### Crystals that contain tungsten: elastic constant C11, elastic constant C33 and minimum optical phonon frequency

Below are elastic constant C11, elastic constant C33 and minimum optical phonon frequency for 6 crystals that contain tungsten. These are calculated values, obtained with PET-OMAD-S+D3(BJ) in UPET 0.3.1. The atomic mass column is taken from the formula. It was not calculated.

<table>
<tr><th>crystal</th><th>structure</th><th>mean atomic mass (u)</th><th>C11 (GPa)</th><th>C33 (GPa)</th><th>min. optical phonon at Γ (cm⁻¹)</th></tr>
<tr><td>WPBr</td><td>R3m</td><td>98</td><td>194</td><td>77.83</td><td>166.4</td></tr>
<tr><td>WMoTe2S2</td><td>P-6m2</td><td>100</td><td>193</td><td>111.92</td><td>37.4</td></tr>
<tr><td>WMo3S8</td><td>P-6m2</td><td>61</td><td>247</td><td>101.83</td><td>25.5</td></tr>
<tr><td>W2Mo2TeS7</td><td>P3m1</td><td>76</td><td>234</td><td>101.09</td><td>22.7</td></tr>
<tr><td>W4TeS7</td><td>P3m1</td><td>91</td><td>242</td><td>99.77</td><td>21.2</td></tr>
<tr><td>W4Te3Se5</td><td>P3m1</td><td>126</td><td>208</td><td>102.54</td><td>20.2</td></tr>
</table>

Of all crystals listed, WMo3S8 has the highest elastic constant C11 (247 GPa) and WMoTe2S2 the lowest (193 GPa). In most cases, the crystal with the higher elastic constant C11 has the lower mean atomic mass. W4TeS7 and W2Mo2TeS7 go against this tendency. W4TeS7 has the higher elastic constant C11 of the two (242 GPa against 234 GPa). Yet its mean atomic mass is higher: 91 u against 76 u.